Density and mean nearest-neighbour distance for crystals that contain phosphorus

This table holds density and mean nearest-neighbour distance of 20 crystals that contain phosphorus, all worked out by calculation in VASP 6.6.1 with r2SCAN.

\begin{tabular}{lrrr}
\hline
crystal & structure & density (g/cm³) & mean nearest-neighbour distance (Å) \\
\hline
Ga5InP6 & P3m1 & 4.25 & 2.37 \\
AlIn3P4 & Pm & 4.24 & 2.46 \\
WMoAs2P2 & Cm & 8.54 & 2.35 \\
Al2Ga3P5 & R3m & 3.41 & 2.36 \\
B6As3P2N & P3m1 & 4.29 & 1.91 \\
Ta2PC & P6\_3/mmc & 12.44 & 2.31 \\
Al5As2P3 & C2 & 2.93 & 2.39 \\
GaPt5P & P4/mmm & 16.89 & 2.53 \\
GaIn3As3P & Pm & 5.29 & 2.52 \\
Y4P2O3 & P-6m2 & 4.69 & 2.42 \\
GaPO4 & Pnma & 4.32 & 1.59 \\
LiVPO5 & Pnma & 3.37 & 1.63 \\
GaRu2P & P2\_1 & 9.14 & 2.34 \\
Al4AsP3 & R-3m & 3.46 & 2.52 \\
Ga6AsPN4 & P3m1 & 5.58 & 2.04 \\
Al2Ga3InP6 & P3m1 & 3.68 & 2.38 \\
Y4P2S3 & P-6m2 & 3.81 & 2.72 \\
Al4Cu2AsPSe4 & C222 & 4.21 & 2.40 \\
In4B4As3P5 & Pmm2 & 4.89 & 2.21 \\
AlGaIn3P5 & R3m & 4.21 & 2.44 \\
\hline
\end{tabular}

At the top of the range in density stands GaPt5P, with 16.89 g/cm³. At the bottom stands Al5As2P3, with 2.93 g/cm³. There is no clear relation between the density and the mean nearest-neighbour distance in this table. For B6As3P2N and Al4Cu2AsPSe4 the density is nearly equal, 4.29 g/cm³ against 4.21 g/cm³, whilst the mean nearest-neighbour distance is 1.91 Å against 2.40 Å.